Calculated outward shift of the neighbours, maximum gap near the Fermi level and maximum shift of a host atom of point defects in crystals that contain phosphorus

The table below lists the outward shift of the neighbours, maximum gap near the Fermi level and maximum shift of a host atom of 7 point defects in crystals that contain phosphorus, and every value in it was calculated with PBEsol in VASP.

| crystal | crystal structure | defect | mean outward shift of neighbours (Å) | max. gap near the Fermi level (eV) | max. shift of a host atom (Å) |
|---|---|---|---|---|---|
| Al4In2As3P3 | Cm | As vacancy (next to 3 Al and 1 In), cell of 35 atoms | -0.24 | 0.7 | 0.642 |
| Al3GaAsP3 | Cm | P vacancy (next to 2 Al and 2 Ga), −1% biaxial strain in the (001) plane, cell of 31 atoms | -0.24 | 0.6 | 0.574 |
| GaAlP2 | P3m1 | P vacancy (next to 1 Al and 3 Ga), cell of 35 atoms | -0.20 | 0.8 | 0.314 |
| Al3InP4 | P-43m | In-on-Al antisite, cell of 32 atoms | 0.14 | 1.5 | 0.140 |
| ZnGeP2 | I-42d | P-on-Ge antisite, cell of 32 atoms | -0.06 | 0.8 | 0.075 |
| Al4As3P | R3m | P-on-As antisite (site 1 of 3), cell of 32 atoms | -0.06 | 1.2 | 0.070 |
| Al3In2As3P2 | R3m | P-on-As antisite (site 2 of 3), cell of 30 atoms | -0.06 | 0.9 | 0.063 |

There is a clear trend between the outward shift of the neighbours and the maximum gap near the Fermi level. On the whole, the crystals with a larger outward shift of the neighbours also show a larger maximum gap near the Fermi level. Of all the crystals listed, the In-on-Al antisite in Al3InP4 has the largest maximum gap near the Fermi level (1.5 eV) and the P vacancy in Al3GaAsP3 the smallest (0.6 eV).